# Calculated band gaps for crystals that contain oxygen

16 crystals that contain oxygen. Columns: band gaps. Values calculated with PBEsol, run in Elk 10.4.9. Structures relaxed beforehand with HSE06. The mean atomic mass needs no calculation and is given from the formula.

```
crystal         structure  band gap (eV)  mean atomic mass (u)
CaSiO3   cubic perovskite            4.0                  23.2
TiO2             I4_1/amd            2.1                  26.6
NaNbO3               P4mm            1.7                  32.8
MgZn2O3             P-3m1            1.9                  33.8
CuScO2               R-3m            2.2                  35.1
KNbO3                P4mm            1.6                  36.0
MgSnO3   cubic perovskite            1.0                  38.2
SrCaO2               R-3m            3.3                  39.9
CaSnO3   cubic perovskite            1.7                  41.4
SrGeO3   cubic perovskite            0.2                  41.6
LaAlO3   cubic perovskite            3.4                  42.8
Ba2MgO3             P-3m1            2.1                  57.8
WO3             ReO3 type            0.6                  58.0
LaCuO2               R-3m            2.5                  58.6
Ba2GeO4            I4/mmm            2.5                  58.8
LaInO3   cubic perovskite            2.0                  60.3
```

Mean atomic mass versus band gap: no discernible pattern. Crystals that contain calcium: 3, mean band gap 3.0 eV. All others: mean 1.8 eV.